The following table gives calculated values of degree of spin polarisation near the Fermi level and mean nearest-neighbour distance for 16 crystals that contain palladium. The calculations were carried out in VASP at the PBEsol level.

| crystal | structure | degree of spin polarisation (%) | mean nearest-neighbour distance (Å) |
|---|---|---|---|
| CoPd3 | Cu3Au type | 64 | 2.686 |
| Mn2PdPt | Pmmm | 29 | 2.672 |
| FePd3 | C2/m | 60 | 2.649 |
| Mn2FePd3 | Cmmm | 64 | 2.643 |
| FeNiPd2 | P4/mmm | 64 | 2.619 |
| MnFePdPt | Cmmm | 42 | 2.601 |
| Ni2PdPt | R-3m | 72 | 2.591 |
| Fe3Pd5 | Pm | 53 | 2.573 |
| Mn2Ni4PdPt | Pmmm | 10 | 2.567 |
| Co3Pd2 | C2/m | 72 | 2.493 |
| FeCo2Pd2 | C2/m | 71 | 2.480 |
| MnCoNiPd | Pmm2 | 41 | 2.461 |
| PdRuGe | P4/nmm | 0 | 2.455 |
| CoNi2Pd | P-6m2 | 71 | 2.451 |
| Co2Pd | I4/mcm | 77 | 2.256 |
| FeAgPd2O4 | C2/m | 27 | 1.938 |

Within the table, Co2Pd has the highest degree of spin polarisation near the Fermi level, at 77 %, while PdRuGe has the lowest, at 0 %. The values of degree of spin polarisation near the Fermi level give no useful indication of the mean nearest-neighbour distance within this set of crystals. If only the 6 crystals that contain cobalt are considered, the average degree of spin polarisation near the Fermi level is 66 %, whereas the other crystals give an average of 42 %.